The minimum direct gaps of some crystals that contain aluminium

Below are 19 crystals that contain aluminium. Their minimum direct gaps come from calculations with PBEsol+D3 in SIESTA 5.4.2. The relaxation of the structures was done beforehand, with PBEsol. We did not calculate the mean atomic mass. It comes directly from the formula of each crystal.

| crystal | structure | minimum direct gap (eV) | mean atomic mass (u) |
|---|---|---|---|
| AlGaInSb3 | Imm2 | 0.3 | 96 |
| Al2GaN3 | Cm | 3.4 | 28 |
| AlGaSe3 | Cm | 1.0 | 67 |
| AlB2N3 | I-4m2 | 3.5 | 15 |
| AlGa2N3 | I-4m2 | 2.5 | 35 |
| NaLiAl2Se4 | C222_1 | 2.6 | 50 |
| LiAlS2 | P3m1 | 1.5 | 25 |
| AlGa5In2P8 | P3m1 | 0.7 | 53 |
| LiAlO2 | P4_12_12 | 4.6 | 16 |
| InAlN2 | P2/m | 2.0 | 42 |
| AlGa2N3 | P3m1 | 2.4 | 35 |
| GaAlN2 | P3m1 | 2.9 | 31 |
| AlIn3P4 | P3m1 | 1.2 | 62 |
| Al2CdSe4 | I-4 | 2.2 | 69 |
| Al4GaP5 | R3m | 2.2 | 33 |
| Al2O3 | R-3c | 6.0 | 20 |
| GaAlAs2 | P-4m2 | 1.1 | 62 |
| AlGaS3 | Cm | 1.2 | 39 |
| Al2GaIn2P5 | R3m | 1.1 | 51 |

Crystals with a larger minimum direct gap mostly have a lower mean atomic mass. This is a trend, not a strict rule. Compare NaLiAl2Se4 with LiAlS2. The minimum direct gap is larger for NaLiAl2Se4 (2.6 eV) than for LiAlS2 (1.5 eV). But the mean atomic mass of NaLiAl2Se4 (50 u) is higher than that of LiAlS2 (25 u). Of the crystals in the table, 5 contain indium. On average, their minimum direct gap is 1.1 eV. For the remaining ones it is 2.6 eV. Of all the crystals, Al2O3 has the largest minimum direct gap (6.0 eV). AlGaInSb3 has the smallest minimum direct gap (0.3 eV).